I calculated the elastic constant C33, Debye temperature, longitudinal speed of sound and Poisson's ratio of 13 crystals of space group P3m1 with SevenNet-0, using SevenNet, and the values are collected in the table below.

```
crystal     C33 (GPa)  elastic Debye temperature (K)  longitudinal speed of sound (km/s)  Poisson's ratio
Al3P2N          217.2                          495.1                                7.78             0.34
AlCuIr          313.9                          286.3                                4.73             0.39
Co3NiPt         360.0                          234.6                                4.46             0.42
Al3CoNiRh       251.0                          358.2                                5.77             0.39
Si7GeC8         405.1                          872.4                               10.11             0.25
AlGa3In2N6      300.6                          491.7                                6.60             0.31
ZrWC            392.0                          341.2                                5.53             0.37
Zn3HgO4         205.4                          268.4                                4.61             0.40
HfTa2CN2        384.1                          359.8                                5.37             0.37
Al2Ga4AsN5      156.2                          410.5                                5.74             0.33
AlGa2SbP2       114.9                          281.8                                4.83             0.34
Zr2NbMn8Al      223.2                          277.6                                5.26             0.42
Al2GaP3         128.9                          389.6                                6.45             0.34
```

There is a loose tendency for crystals with a higher longitudinal speed of sound to have a higher Debye temperature too. An exception I noticed is Zr2NbMn8Al: its longitudinal speed of sound of 5.26 km/s is above the 4.73 km/s of AlCuIr, but its Debye temperature, 277.6 K, is lower than the 286.3 K I get for AlCuIr. Of all the crystals here, Si7GeC8 has the highest Debye temperature, 872.4 K, and Co3NiPt the lowest Debye temperature, 234.6 K. Split by whether they contain carbon, the crystals give mean Debye temperatures of 524.5 K (those 3) and 349.4 K (the rest).